The table holds calculated elastic constant C12, shear modulus and volume per atom. It covers 16 crystals that contain thorium. The calculations used PBEsol in the unnamed plane-wave code.

\begin{tabular}{lrrr}
\hline
crystal & C12 (GPa) & shear modulus (GPa) & volume per atom (Å³) \\
\hline
ThGeTe (I4/mmm) & 55 & 48 & 26.25 \\
ThPtSn (half-Heusler) & 80 & 46 & 25.48 \\
ThSe (rock salt) & 24 & 29 & 25.32 \\
ThPdSn (half-Heusler) & 70 & 44 & 25.20 \\
ThAs (CsCl type) & 67 & 47 & 23.39 \\
ThLaAg4 (P6/mmm) & 81 & 28 & 22.61 \\
ThSi2 (I4\_1/amd) & 88 & 53 & 19.98 \\
ThGa2C (R-3m) & 103 & 39 & 18.57 \\
ThPt3 (P6\_3/mmc) & 148 & 50 & 18.33 \\
ThCu2Si2 (P4/nmm) & 80 & 70 & 16.21 \\
ThRu3Si2 (P6/mmm) & 106 & 96 & 16.09 \\
ThIn4C4 (I4/m) & 104 & 55 & 15.99 \\
ThAl8Fe4 (I4/mmm) & 52 & 94 & 14.56 \\
ThSiO4 (I4\_1/amd) & 51 & 60 & 13.35 \\
ThLaRu6B4 (P6/mmm) & 178 & 105 & 13.26 \\
Th2AlH4 (I4/mcm) & 68 & 66 & 13.14 \\
\hline
\end{tabular}

Of all entries, ThGeTe has the largest volume per atom: 26.25 Å³. At the other end is Th2AlH4, with 13.14 Å³. In most cases a larger volume per atom goes with a lower shear modulus. This is a tendency, not a law.

Not every pair fits. For ThGeTe the volume per atom is 26.25 Å³ and the shear modulus is 48 GPa. For ThLaAg4 they are 22.61 Å³ and 28 GPa. The shear modulus of ThGeTe is higher, although its volume per atom is larger. ThAs is also an exception. Its volume per atom is larger than that of ThGa2C, 23.39 Å³ against 18.57 Å³. Yet its shear modulus is higher: 47 GPa against 39 GPa. The volume per atom is almost equal for ThRu3Si2 (16.09 Å³) and ThIn4C4 (15.99 Å³). The shear modulus is not: 96 GPa against 55 GPa.